Calculated Poisson's ratio, longitudinal speed of sound and shear modulus for crystals that contain thorium

Listed are 17 crystals that contain thorium with their Poisson's ratio, longitudinal speed of sound and shear modulus, all calculated with PET-MAD-S 1.6 as implemented in UPET 0.3.1.

```
crystal	Poisson's ratio	longitudinal speed of sound (km/s)	shear modulus (GPa)
Th3YN4 (Pm-3m)	0.28	5.051	82.5
Th3Al2 (P4/mbm)	0.33	3.065	21.1
Th4As3P (Im-3m)	0.43	3.154	13.4
ThLaRu6B4 (P6/mmm)	0.27	5.847	111.3
Th2Zn (I4/mcm)	0.32	3.032	26.4
ThY3 (Cu3Au type)	0.27	3.060	18.6
ThY3N4 (Pm-3m)	0.21	6.200	105.7
ThY (P4/mmm)	0.22	2.750	22.3
ThCu2Si2 (P4/nmm)	0.34	4.570	42.4
Th3Y (Cu3Au type)	0.25	2.627	23.4
ThAs (CsCl type)	0.42	3.120	14.5
ThBrN (P4/nmm)	0.20	3.564	39.1
Th2SiGe (Pmc2_1)	0.29	3.993	46.3
Th2BrN2Cl (P4mm)	0.24	3.790	40.4
ThPd (Pnma)	0.42	3.311	18.4
ThSc (P4/mmm)	0.29	3.169	24.0
ThSc3As4 (Pm-3m)	0.24	5.381	59.6
```

The longitudinal speeds of sound span 2.627 km/s (Th3Y) to 6.200 km/s (ThY3N4). As a rule, though not strictly, shear moduli and longitudinal speeds of sound rise together in this table.

Compare Th2Zn with ThPd: the shear modulus is 26.4 GPa against 18.4 GPa, while the longitudinal speed of sound is 3.032 km/s against 3.311 km/s, so the longitudinal speed of sound of Th2Zn is lower despite its higher shear modulus. The 4 crystals that contain nitrogen have a mean longitudinal speed of sound of 4.651 km/s, the others one of 3.621 km/s.